**Computed density of states near the Fermi level and substitution energy of selected copper-doped crystals**

The density of states near the Fermi level and substitution energy of 12 copper-doped crystals are given in the table below. None of these values is measured: each was calculated with HSE06 in the unnamed plane-wave code.

| crystal | crystal structure | defect | DOS within 0.4 eV of the Fermi level (states/eV per atom) | substitution energy (eV) |
|---|---|---|---|---|
| Al3Ni2 | P-3m1 | Cu-doped, cell of 45 atoms | 0.21 | 0.909 |
| AlCo | CsCl type | Cu-doped, cell of 32 atoms | 0.23 | 1.220 |
| Ag3Au | I4/mmm | Cu-doped, cell of 32 atoms | 0.23 | 0.448 |
| MnPd | CsCl type | Cu-doped, cell of 32 atoms | 0.36 | 0.660 |
| Ta2Si | I4/mcm | Cu-doped, cell of 24 atoms | 0.43 | 1.575 |
| ZrAg5 | P4/mmm | Cu-doped, cell of 24 atoms | 0.45 | 0.162 |
| La2GaIn | P4/mmm | Cu-doped, cell of 32 atoms | 0.49 | 0.979 |
| AlRu | CsCl type | Cu-doped, cell of 32 atoms | 0.62 | 2.848 |
| V3Co | Pm-3n | Cu-doped, cell of 32 atoms | 0.65 | 0.841 |
| Ti | hcp | Cu-doped, cell of 36 atoms | 0.66 | 0.393 |
| Nb3Pt | Pm-3n | Cu-doped, cell of 32 atoms | 0.79 | 2.147 |
| Cr3Rh | Pm-3n | Cu-doped, cell of 32 atoms | 0.82 | 0.534 |

No clear trend links the substitution energy to the density of states near the Fermi level in this set of results. All defects considered here are neutral, and the energies refer to exchanging atoms with the pure elements.